**Lattice parameter a and band gap for a set of crystals of space group I-42d**

For 8 crystals of space group I-42d, the lattice parameter a and band gap given here were calculated with TM, using VASP 6.6.1.

```json
[
  {"crystal": "InAuS2", "a (Å)": 5.7875, "band gap (eV)": 0.0},
  {"crystal": "GaAuTe2", "a (Å)": 6.2350, "band gap (eV)": 0.0},
  {"crystal": "ZnGeSb2", "a (Å)": 6.0737, "band gap (eV)": 0.2},
  {"crystal": "GaCuSe2", "a (Å)": 5.5852, "band gap (eV)": 0.4},
  {"crystal": "InAgS2", "a (Å)": 5.8912, "band gap (eV)": 0.5},
  {"crystal": "ZnGeAs2", "a (Å)": 5.6487, "band gap (eV)": 0.6},
  {"crystal": "LiInS2", "a (Å)": 5.6481, "band gap (eV)": 2.4},
  {"crystal": "SiS2", "a (Å)": 5.4654, "band gap (eV)": 3.0}
]
```

Crystals with a larger band gap mostly have a smaller lattice parameter a. Not every pair follows the pattern. For ZnGeAs2 and GaCuSe2, the band gaps are 0.6 eV and 0.4 eV, so ZnGeAs2 has the larger band gap, yet the lattice parameters a are 5.6487 Å and 5.5852 Å, and the lattice parameter a of ZnGeAs2 is the larger one. The lattice parameter a ranges from 5.4654 Å for SiS2 to 6.2350 Å for GaAuTe2.